The unnamed code was used with PBEsol to calculate work function and mean nearest-neighbour distance. The calculations cover 8 films with (10-10) faces that contain gallium. The table below gives the results.

\begin{tabular}{lrrrr}
\hline
crystal & crystal structure & film & work function (eV) & mean nearest-neighbour distance (Å) \\
\hline
MgGa3Ni4(10-10) & R-3m & 3.6 Å & 3.986 & 2.36 \\
ThGaRh(10-10) & P-62m & 12.3 Å & 3.027 & 2.71 \\
CaGa2(10-10) & – & 8 Å, Ga at the surface & 4.537 & 2.81 \\
ZnGa2Ni(10-10) & P-3m1 & 10.0 Å & 4.177 & 2.36 \\
Ti4GaAg(10-10) & – & 8 Å, Ag at the surface & 3.700 & 2.56 \\
Y3Ga3Ni2Pt4(10-10) & – & 11 Å, Ni at the surface & 3.459 & 2.58 \\
YGaPt2(10-10) & P6\_3/mmc & 11.3 Å & 3.762 & 2.63 \\
Ti4GaSn(10-10) & – & 8 Å, Sn at the surface & 4.331 & 2.59 \\
\hline
\end{tabular}

The largest work function in the table is that of CaGa2(10-10), 4.537 eV. The smallest is that of ThGaRh(10-10), 3.027 eV. The work function does not follow the mean nearest-neighbour distance in any clear way here.